# Calculated mean nearest-neighbour distance and minimum optical phonon frequency of crystals of space group Fm-3m

Using SevenNet-0 in SevenNet 0.13.0, we calculated the mean nearest-neighbour distance and minimum optical phonon frequency of 9 crystals of space group Fm-3m, and the results are collected in the table below.

```
crystal    mean nearest-neighbour distance (Å)  min. optical phonon at Γ (cm⁻¹)
Y2TiAlO6                                  2.02                             -277
Ag2SeBr6                                  2.77                              -72
V3Ru                                      2.59                               82
TiSnPb2O6                                 2.16                             -137
Ce2ZrNiO6                                 2.17                             -295
Sr2CrPbO6                                 2.14                             -178
ZrNbPb2O6                                 2.23                             -101
Cs3FeF6                                   2.35                              -61
K3CeF6                                    2.54                              -93
```

Of all the crystals here, Ag2SeBr6 has the largest mean nearest-neighbour distance, at 2.77 Å, and Y2TiAlO6 the smallest mean nearest-neighbour distance, at 2.02 Å. A larger mean nearest-neighbour distance tends to go with a higher minimum optical phonon frequency in this table.

The comparison of Ce2ZrNiO6 with Sr2CrPbO6 goes against the trend. With 2.17 Å to 2.14 Å, Ce2ZrNiO6 has the larger mean nearest-neighbour distance, but with -295 cm⁻¹ to -178 cm⁻¹, its minimum optical phonon frequency is the lower of the two. Although TiSnPb2O6 and Ce2ZrNiO6 barely differ in mean nearest-neighbour distance (2.16 Å and 2.17 Å), their minimum optical phonon frequency is clearly different (-137 cm⁻¹ and -295 cm⁻¹).

Readers scanning the phonon frequencies will find that imaginary values appear as negative numbers. A single one is enough to show that the structure cannot remain stable in this form.